### Table of maximum atomic spin moment and density of states near the Fermi level for point defects in crystals that contain manganese

The table lists 8 point defects in crystals that contain manganese. For each, it gives the maximum atomic spin moment and density of states near the Fermi level. All values were calculated with PBEsol in SIESTA 5.4.2.

```
crystal     crystal structure                            defect  max. spin moment of an atom (μB)  DOS within 0.4 eV of the Fermi level (states/eV per atom)
MnAl4Ni3               P4/mmm                            25% Ge                               2.0                                                       0.50
MnO2                 P4_2/mnm        Sb-doped, cell of 24 atoms                               2.6                                                       0.21
NbMnC                    Pnc2         P-doped, cell of 24 atoms                               2.1                                                       0.67
MnAl2FeRh4             P4/mmm      Rh vacancy, cell of 31 atoms                               3.7                                                       0.44
MnGa4                   Im-3m  C interstitial, cell of 31 atoms                               1.1                                                       0.34
SrMn2As2                P-3m1        Ge-doped, cell of 30 atoms                               2.8                                                       0.80
MnCrSb2                  Pnnm                           12.5% V                               3.0                                                       0.61
MnB2                   P6/mmm        Hf-doped, cell of 24 atoms                               2.2                                                       0.33
```

Among these crystals, Ge-doped SrMn2As2 has the highest density of states near the Fermi level. Sb-doped MnO2 has the lowest one. In this set, the density of states near the Fermi level does not follow the maximum atomic spin moment in any clear way.